Electron affinity, minimum direct gap and surface energy in a set of films that contain lithium

The table gives the electron affinity, minimum direct gap and surface energy of 13 films that contain lithium, all of which I computed at the r2SCAN level using VASP 6.6.1.

```
crystal,crystal structure,film,electron affinity (eV),minimum direct gap (eV),surface energy (J/m²)
BaLi2GeS4(100),I-42m,6.7 Å,3.248,3.14,0.47
LiBC(11-20),P6_3/mmc,8.2 Å,3.173,1.53,2.88
LiNbO2(11-20),P6_3/mmc,4.3 Å,2.767,0.43,2.37
LiMgAs(110),half-Heusler,8.8 Å,2.720,2.02,0.75
Li2VO2F(110),C2/m,7.9 Å,2.576,0.64,1.19
LiC(100),Immm,7.3 Å,2.388,4.03,0.57
CaLiN(010),Pnma,3.6 Å,2.008,0.61,0.90
Li2S(11-20),P6_3/mmc,7.8 Å,1.357,3.92,0.52
Na5LiC6(010),Imm2,18.2 Å,1.264,3.65,0.46
CsLiS(11-20),P6_3/mmc,8.5 Å,1.167,2.61,0.33
LiCl(110),rock salt,9.0 Å,1.135,5.80,0.41
Li2Se(111),antifluorite,13.7 Å,1.028,3.82,0.34
Li2CN2(100),I4/mmm,7.3 Å,1.017,4.09,0.43
```

A higher surface energy mostly goes along with a larger electron affinity in this set. An exception: Li2VO2F(110) has a higher surface energy than BaLi2GeS4(100) (1.19 J/m² against 0.47 J/m²), yet its electron affinity of 2.576 eV is smaller than the 3.248 eV of BaLi2GeS4(100). Likewise, the surface energy of Li2CN2(100) (0.43 J/m²) is higher than that of CsLiS(11-20) (0.33 J/m²), while the electron affinity of Li2CN2(100) (1.017 eV) is smaller than that of CsLiS(11-20) (1.167 eV). Of all entries, BaLi2GeS4(100) has the largest electron affinity (3.248 eV) and Li2CN2(100) the smallest (1.017 eV).